SIESTA calculations with PW91 gave the band gaps of the 19 crystals that contain oxygen tabulated below. The crystal structures were relaxed beforehand with r2SCAN. The mean atomic mass is taken from the formula, not from any calculation.

| crystal | structure | band gap (eV) | mean atomic mass (u) |
|---|---|---|---|
| Al2O3 | R-3c | 6.303 | 20.39 |
| TiO2 | P2_1/c | 2.247 | 26.62 |
| Ti3NbO8 | Pmm2 | 0.000 | 30.37 |
| ZrGe3O8 | Cmmm | 0.000 | 36.43 |
| SiGeSn2O8 | P1 | 2.807 | 38.84 |
| K2CdSe2O6 | R-3m | 3.788 | 40.41 |
| Sr2TiNbO6 | I4/m | 0.000 | 41.20 |
| Sr2Nb2O7 | Cmc2_1 | 2.658 | 43.00 |
| La2MgGeO6 | P4/mmm | 3.003 | 47.07 |
| Zr3HfO8 | Pmmm | 3.325 | 48.35 |
| Nb3WO8 | P2/m | 0.000 | 49.21 |
| Ba3ZrTi2O9 | P4mm | 1.798 | 49.53 |
| Ba2CaMoO6 | Fm-3m | 2.060 | 50.67 |
| Ba2ZrTiO6 | P4/mmm | 1.822 | 50.97 |
| NiWO4 | P2/c | 0.549 | 51.09 |
| Ba3Nb2O8 | R-3m | 4.683 | 55.83 |
| La2LuScO6 | R3 | 3.616 | 59.37 |
| HfO2 | P2_1/c | 3.965 | 70.16 |
| LaHfNO2 | I2_12_12_1 | 2.423 | 72.68 |

No clear link between mean atomic mass and band gap appears here. Similar mean atomic mass does not imply similar band gap: K2CdSe2O6 and Sr2TiNbO6 have 40.41 u and 41.20 u but 3.788 eV and 0.000 eV. The band gap averages 1.173 eV among the 5 crystals that contain titanium and 2.799 eV among the others. Calculations with PW91 usually give smaller band gaps than measurements do.